**Volume per atom, transverse speed of sound and melting point in a set of crystals that contain indium**

The table below lists volume per atom, transverse speed of sound and melting point for 9 crystals that contain indium, calculated with r2SCAN in VASP. Melting points come from a machine-learned potential, with a correction to r2SCAN.

```
crystal    structure  volume per atom (Å³)  transverse speed of sound (km/s)  melting point (K)
InAs     zinc blende                  28.5                             2.281             1287.6
InTlTe2       I4/mcm                  34.1                             1.367              898.5
AgInTe2        I-42d                  34.1                             1.569              919.9
InP      zinc blende                  25.7                             2.722             1345.9
InAgSe2        I-42d                  28.1                             1.555             1021.7
InPt3     Cu3Au type                  16.2                             1.996             1373.4
InAgS2         I-42d                  24.6                             1.758             1203.8
InSb     zinc blende                  35.2                             2.012              948.0
InPd       CsCl type                  17.5                             1.790             1164.7
```

There is a tendency for the melting point to go down as the volume per atom goes up, with some exceptions. The tendency does not hold for InAs and InPd. Although InAs has the larger volume per atom, 28.5 Å³ compared with 17.5 Å³, its melting point of 1287.6 K is higher than the 1164.7 K of InPd.